Calculated values of elastic constant C11 and isotopically pure lattice thermal conductivity at 300 K follow for 11 crystals that contain lithium. Method: PBEsol. Program: GPAW 26.7.0.

| crystal | structure | C11 (GPa) | lattice thermal conductivity at 300 K, single isotopes (W/(m K)) |
|---|---|---|---|
| CsLiTe | P4/nmm | 33.9 | 1.2 |
| CsLiSe | P4/nmm | 41.5 | 1.3 |
| RbLiSe | P4/nmm | 47.6 | 2.1 |
| KLiZnTe2 | I-4m2 | 56.7 | 1.2 |
| BaLiBi | P-6m2 | 62.4 | 3.0 |
| Li2Se | antifluorite | 67.8 | 12.4 |
| LiMgSb | P6_3mc | 70.2 | 3.1 |
| Li3As | P6_3/mmc | 90.5 | 3.1 |
| Li3P | P6_3/mmc | 100.9 | 3.2 |
| LiZnP | half-Heusler | 137.8 | 10.6 |
| LiIrS2 | P-3m1 | 204.5 | 14.9 |

As a rule, though with exceptions, a crystal with a higher isotopically pure lattice thermal conductivity at 300 K here also has a higher elastic constant C11. Not every pair follows the tendency. Li2Se has a higher isotopically pure lattice thermal conductivity at 300 K than Li3As (12.4 W/(m K) and 3.1 W/(m K)), but its elastic constant C11 is lower (67.8 GPa and 90.5 GPa).